### Computed elastic constant C12, maximum zone-centre phonon frequency without LO shift and elastic constant C44 for a set of crystals that contain thallium

We calculated the elastic constant C12, maximum zone-centre phonon frequency without LO shift and elastic constant C44 of 16 crystals that contain thallium with SevenNet-0, using SevenNet, and the results are collected in the following table.

| crystal | C12 (GPa) | max. phonon at Γ, no LO shift (cm⁻¹) | C44 (GPa) |
|---|---|---|---|
| In3TlN4 (P3m1) | 85 | 528 | 37 |
| YTlO3 (R32) | 114 | 519 | 36 |
| RbTlSnF6 (P3m1) | 20 | 517 | 8 |
| AlTlAsP (P3m1) | 44 | 402 | 14 |
| CsTlPb2F6 (R3) | 29 | 356 | 13 |
| In3TlP4 (P3m1) | 38 | 322 | 20 |
| Y3ZnTlP4 (P-43m) | 34 | 292 | 4 |
| Li6Tl5Cd (P3m1) | 18 | 269 | 5 |
| CsTlF3 (cubic perovskite) | 24 | 230 | 13 |
| In3TlAs4 (P3m1) | 33 | 197 | 14 |
| Zr3Tl (Pm-3n) | 65 | 172 | 6 |
| In3TlSb4 (P3m1) | 30 | 160 | 10 |
| CsTlBr3 (cubic perovskite) | 9 | 111 | 5 |
| Tl2PBr (P4/mmm) | 28 | 98 | 5 |
| Tl2BrF (P4/mmm) | 22 | 89 | 3 |
| CsTlI3 (cubic perovskite) | 8 | 88 | 2 |

There is a tendency for the maximum zone-centre phonon frequency without LO shift to increase along with the elastic constant C44: crystals with a higher elastic constant C44 mostly have a higher maximum zone-centre phonon frequency without LO shift. One departure from the trend involves In3TlSb4 and Y3ZnTlP4: In3TlSb4 has the higher elastic constant C44 of the two (10 GPa versus 4 GPa) but the lower maximum zone-centre phonon frequency without LO shift (160 cm⁻¹ versus 292 cm⁻¹). The highest maximum zone-centre phonon frequency without LO shift in the table is that of In3TlN4, at 528 cm⁻¹, whereas CsTlI3, at 88 cm⁻¹, has the lowest. The 3 crystals that contain bromine have a mean maximum zone-centre phonon frequency without LO shift of 99 cm⁻¹, compared with 312 cm⁻¹ for the remainder.